The table below lists the electronic permittivity, elastic constant C33 and elastic constant C12 of 9 crystals of space group R3m, as calculated with PBE in VASP. While the other quantities are calculated, the mean atomic mass is fixed by the chemical formula.

| crystal | electronic relative permittivity | C33 (GPa) | C12 (GPa) | mean atomic mass (u) |
|---|---|---|---|---|
| Sc2AlGaN4 | 9.1 | 461.4 | 122 | 30.3 |
| NaScPBr | 6.5 | 52.2 | 27 | 44.7 |
| RbScPBr | 6.0 | 61.0 | 25 | 60.3 |
| BaTiO3 | 5.5 | 196.8 | 60 | 46.6 |
| MgZnSeS | 5.4 | 97.7 | 41 | 50.2 |
| AlInO3 | 4.0 | 303.9 | 142 | 38.0 |
| AlAsO3 | 3.9 | 165.3 | 107 | 30.0 |
| NaAgBrCl | 3.6 | 37.7 | 26 | 61.6 |
| CsKICl | 2.6 | 17.6 | 7 | 83.6 |

At the upper end of the elastic constant C12 values stands AlInO3, with 142 GPa. At the lower end stands CsKICl, with 7 GPa. The elastic constant C33 and the elastic constant C12 tend to increase together: where the elastic constant C33 is higher, the elastic constant C12 is mostly higher too. The tendency does not hold for Sc2AlGaN4 and AlInO3. With an elastic constant C33 of 461.4 GPa, Sc2AlGaN4 exceeds AlInO3 (303.9 GPa) in this respect, but its elastic constant C12 of 122 GPa is lower than that of AlInO3, which is 142 GPa. The 3 crystals that contain aluminium have a mean elastic constant C12 of 124 GPa, against 31 GPa for the remaining entries.